## A comparison of lattice parameter a and bulk modulus in crystals of space group Pm-3m that contain chlorine

In the following table, 6 crystals of space group Pm-3m that contain chlorine are compared by their lattice parameter a and bulk modulus. These values come from calculations with PET-OMat-S in UPET 0.3.1. The column with the mean atomic mass follows from the formula alone and is not a calculated result.

```
crystal	mean atomic mass (u)	a (Å)	bulk modulus (GPa)
Ni3NCl3	42.35	4.5904	97.63
Mg3NCl3	27.61	4.9295	69.24
Mg3PCl3	30.03	5.2405	54.23
NaLi3Cl4	23.20	5.3182	29.70
Na3LiCl4	27.21	5.5895	23.21
Sr3PCl3	57.17	6.0537	34.15
```

The highest bulk modulus is found for Ni3NCl3 and the lowest for Na3LiCl4, with values of 97.63 GPa and 23.21 GPa. The bulk modulus and the lattice parameter a tend to move in opposite directions, so a higher bulk modulus usually comes with a smaller lattice parameter a. Sr3PCl3 departs from this tendency: its bulk modulus is higher than that of NaLi3Cl4 (34.15 GPa against 29.70 GPa), yet its lattice parameter a is larger (6.0537 Å against 5.3182 Å).